Calculated values of mean nearest-neighbour distance, density of states near the Fermi level and work function are reported here for 8 films with (110) faces. All calculations used PBEsol as implemented in VASP.

```
crystal	crystal structure	film	mean nearest-neighbour distance (Å)	DOS within 0.2 eV of the Fermi level (states/eV per atom)	work function (eV)
Ac3Y2(110)	–	10 Å, Y at the surface	3.58	1.885	3.140
Ta3Al2In(110)	–	12 Å, In at the surface	2.80	0.520	4.108
Y2Nb2AgPd(110)	–	9 Å, Ag at the surface	2.76	1.268	3.448
AlPt(110)	–	9 Å, Al at the surface	2.58	0.391	4.779
AlPt2Si(110)	–	9 Å, Si at the surface	2.57	0.413	4.983
ZnCu(110)	CsCl type	6.2 Å	2.50	0.377	4.737
Al4Ni3(110)	C2/m	10.9 Å	2.36	0.501	4.332
FeSi(110)	CsCl type	13.5 Å	2.33	0.397	5.029
```

Ac3Y2(110) has the highest density of states near the Fermi level, at 1.885 states/eV per atom. ZnCu(110) has the lowest, at 0.377 states/eV per atom. Crystals with a higher density of states near the Fermi level tend to have a smaller work function. AlPt2Si(110) and ZnCu(110) do not follow this tendency. AlPt2Si(110) has the higher density of states near the Fermi level (0.413 states/eV per atom against 0.377 states/eV per atom), but its work function is larger (4.983 eV against 4.737 eV). Separating the 4 crystals that contain aluminium from the others gives mean densities of states near the Fermi level of 0.456 states/eV per atom and 0.982 states/eV per atom, respectively.